# Effective electron mass and mean nearest-neighbour distance in a set of crystals that contain yttrium

The table lists 17 crystals that contain yttrium with their effective electron mass and mean nearest-neighbour distance. All values were calculated with PBEsol in SIESTA.

```
crystal     structure  electron mass (mₑ)  mean nearest-neighbour distance (Å)
YScTa2O8           P2                2.03                               1.9606
LaYTa2O8           P2                1.63                               1.9898
YGaIn2N4           Pm                0.12                               2.0799
YF3         ReO3 type                0.56                               2.1683
YSc2Ga2N5         R3m                0.41                               2.2146
Y2O3             R-3c                0.50                               2.2245
YMgNO          P4/mmm                0.24                               2.2591
Y3CF5           P-62m                0.47                               2.2687
YSc2In2N5         R3m                0.53                               2.2938
Y2InN3           Immm                0.35                               2.3900
Y4MgZnS8        F-43m                0.30                               2.5087
LuYSe2F2         R-3m                0.47                               2.5495
YAgSe2     P2_12_12_1                1.14                               2.7101
Y2Se3            Immm                0.38                               2.8271
Cs2KYCl6        Fm-3m                1.21                               2.8904
NaYTeSe           R3m                0.45                               2.9568
CsYTe2           R-3m                0.42                               3.2434
```

The effective electron mass ranges from 0.12 mₑ for YGaIn2N4 to 2.03 mₑ for YScTa2O8. There is no clear link between effective electron mass and mean nearest-neighbour distance in this table. 4 crystals in the table contain oxygen. Their mean effective electron mass is 1.10 mₑ. The rest average 0.52 mₑ.